# Computed maximum atomic spin moment, substitution energy and distance to the site's neighbours for a set of point defects in crystals that contain chromium

For 7 point defects in crystals that contain chromium, the maximum atomic spin moment, substitution energy and distance to the site's neighbours were calculated with rev-vdW-DF2 in VASP 6.6.1. The values are given below.

| crystal | crystal structure | defect | max. spin moment of an atom (μB) | substitution energy (eV) | mean distance to neighbours (Å) |
|---|---|---|---|---|---|
| CrTe2 | P-3m1 | Br-doped, cell of 27 atoms | 2.80 | −0.86 | 2.6060 |
| Cr2SiGeTe6 | R3 | Sn-doped, cell of 30 atoms | 3.03 | 0.09 | 3.0388 |
| CrSiTe3 | R-3 | Ge-doped, cell of 30 atoms | 3.03 | 0.09 | 2.5537 |
| CrAsBr | P3m1 | S-doped, cell of 27 atoms | 2.56 | 0.13 | 2.2736 |
| CrAlCl2O2 | Pmm2 | Mn-doped, cell of 24 atoms | 3.75 | 0.77 | 2.0200 |
| CrPtSe4 | P-3m1 | Sb-doped, cell of 24 atoms | 2.81 | 0.87 | 2.7583 |
| CrInCl2O2 | Pmm2 | Sn-doped, cell of 24 atoms | 2.74 | 1.00 | 2.3352 |

The maximum atomic spin moment ranges from 2.56 μB for S-doped CrAsBr to 3.75 μB for Mn-doped CrAlCl2O2. The maximum atomic spin moment is of no clear help in judging the substitution energy for these crystals. Br-doped CrTe2 and Sb-doped CrPtSe4 have nearly the same maximum atomic spin moment (2.80 μB and 2.81 μB) but clearly different substitution energies (−0.86 eV and 0.87 eV). Only neutral defects were considered, and atoms were taken as exchanged with the pure elements.